This brief covers 7 crystals of space group Fddd. The band gap and effective hole mass in the table come from my PBE calculations in Quantum ESPRESSO. The column for mean atomic mass is derived from each formula, not computed.

| crystal | band gap (eV) | hole mass (mₑ) | mean atomic mass (u) |
|---|---|---|---|
| K2TaAgS4 | 2.5 | 1.476 | 62 |
| SrMn2O4 | 1.8 | 2.214 | 37 |
| LaHO | 2.2 | 1.161 | 52 |
| MgMn2O4 | 1.1 | 3.531 | 28 |
| Na2PtO3 | 1.5 | 1.935 | 48 |
| Cs2TaAgS4 | 2.6 | 1.804 | 85 |
| Rb2TaAgS4 | 2.5 | 1.629 | 73 |

The band gap and the mean atomic mass tend to rise together in this table. Compare SrMn2O4 with Na2PtO3: SrMn2O4 has the larger band gap (1.8 eV versus 1.5 eV), but a mean atomic mass (37 u) that is lower than that of Na2PtO3 (48 u). The 3 crystals that contain sulfur have a mean band gap of 2.5 eV. The others average 1.7 eV. The band gap is largest for Cs2TaAgS4 and smallest for MgMn2O4, at 2.6 eV and 1.1 eV respectively. A calculation like this cannot tell me whether all of these crystals can be made. Some of them are known only on paper.